## Films that contain potassium and their calculated surface energy and mean nearest-neighbour distance

The surface energy and mean nearest-neighbour distance of 10 films that contain potassium, calculated at the MACE-MPA-0+D3(BJ) level with MACE, are listed in the table.

| crystal | crystal structure | film | surface energy (J/m²) | mean nearest-neighbour distance (Å) |
|---|---|---|---|---|
| KCl(001) | rock salt | 9.4 Å | 0.2 | 3.14 |
| K2BrCl(11-20) | R-3m | 9.0 Å | 0.4 | 3.12 |
| K3Na2Cl5(010) | Immm | 6.1 Å | 0.3 | 2.95 |
| K2MnF4(001) | I4/mmm | 19.7 Å | 0.3 | 2.29 |
| K4IrO4(100) | I4/m | 15.6 Å | 0.7 | 2.24 |
| K2HgO2(100) | I4/mmm | 7.8 Å | 0.6 | 2.21 |
| KLaTiO4(100) | P4/nmm | 9.5 Å | 1.1 | 2.11 |
| RbKCu2O4(010) | Amm2 | 4.7 Å | 0.4 | 2.04 |
| KLaTi2O6(100) | I-42m | 8.2 Å | 1.2 | 2.01 |
| KLaC2O6(010) | Cm | 5.2 Å | 0.6 | 1.54 |

The mean nearest-neighbour distances range from 1.54 Å for KLaC2O6(010) to 3.14 Å for KCl(001). Crystals with a higher surface energy tend to show a smaller mean nearest-neighbour distance. An exception is provided by K4IrO4(100) and RbKCu2O4(010): K4IrO4(100) has the higher surface energy (0.7 J/m² against 0.4 J/m²), yet its mean nearest-neighbour distance is larger (2.24 Å against 2.04 Å).